### Computed formation energy, minimum optical phonon frequency and maximum zone-centre phonon frequency without LO shift for crystals of space group R32

Using MACE, the formation energy, minimum optical phonon frequency and maximum zone-centre phonon frequency without LO shift of 13 crystals of space group R32 were calculated with MACE-MPA-0. The results are tabulated below.

| crystal | formation energy (eV/atom) | min. optical phonon at Γ (cm⁻¹) | max. phonon at Γ, no LO shift (cm⁻¹) |
|---|---|---|---|
| CaTiAl2O6 | -3.0015 | -343 | 786 |
| SrTi3O6 | -2.9849 | -264 | 644 |
| ZrAl2PbO6 | -2.6722 | -246 | 739 |
| LaScAl2O6 | -3.3489 | -227 | 737 |
| NaLiTa2O6 | -2.8186 | -145 | 919 |
| SrAl2PbO6 | -2.4265 | -141 | 678 |
| ZnIn5 | 0.0619 | 15 | 110 |
| Ta2CuAgO6 | -2.1289 | 52 | 850 |
| Ta3Nb3Pb2 | 0.1605 | 62 | 136 |
| Ta3Nb3Si2 | -0.3677 | 95 | 268 |
| Nb3Cr3Si2 | -0.2883 | 137 | 298 |
| ScInO3 | -2.6827 | 147 | 590 |
| AlInO3 | -2.3561 | 148 | 655 |

Crystals with a higher formation energy mostly have a lower maximum zone-centre phonon frequency without LO shift. Not all crystals follow this pattern. For Ta2CuAgO6, the formation energy is -2.1289 eV/atom and thus higher than the -2.9849 eV/atom of SrTi3O6, while the maximum zone-centre phonon frequency without LO shift of Ta2CuAgO6 (850 cm⁻¹) is higher than that of SrTi3O6 (644 cm⁻¹). The highest formation energy in the table is found for Ta3Nb3Pb2 (0.1605 eV/atom), the lowest for LaScAl2O6 (-3.3489 eV/atom).

In the phonon table, negative frequencies are used to denote imaginary modes. Their presence indicates that the structure is not stable in this form.